## Crystals of space group Amm2: formation energy, density and mean nearest-neighbour distance

The table lists formation energy, density and mean nearest-neighbour distance for 7 crystals of space group Amm2, calculated with PBE+D3(BJ) in CP2K 2026.2.

<table>
<tr><th>crystal</th><th>formation energy (eV/atom)</th><th>density (g/cm³)</th><th>mean nearest-neighbour distance (Å)</th></tr>
<tr><td>Zn3CdTe2S2</td><td>−0.564</td><td>5.16</td><td>2.4686</td></tr>
<tr><td>Li4SiSnP4</td><td>−0.182</td><td>2.85</td><td>2.3767</td></tr>
<tr><td>Al4Sb3As</td><td>−0.160</td><td>4.12</td><td>2.5721</td></tr>
<tr><td>Ga4Sb3As</td><td>−0.149</td><td>5.40</td><td>2.5734</td></tr>
<tr><td>In4Sb3As</td><td>−0.078</td><td>5.53</td><td>2.7548</td></tr>
<tr><td>B4Sb3As</td><td>0.343</td><td>5.91</td><td>2.1761</td></tr>
<tr><td>GePb4C3</td><td>1.300</td><td>8.61</td><td>2.3937</td></tr>
</table>

The formation energy ranges from −0.564 eV/atom for Zn3CdTe2S2 to 1.300 eV/atom for GePb4C3. The density and the formation energy largely follow each other: a higher density usually comes with a higher formation energy. Zn3CdTe2S2 departs from this. Its density is higher than that of Li4SiSnP4 (5.16 g/cm³ against 2.85 g/cm³), yet its formation energy is lower (−0.564 eV/atom against −0.182 eV/atom). The series B4Sb3As 0.343 eV/atom, Al4Sb3As −0.160 eV/atom, Ga4Sb3As −0.149 eV/atom, In4Sb3As −0.078 eV/atom varies one element down a group, and the formation energy rises at some steps and falls at others.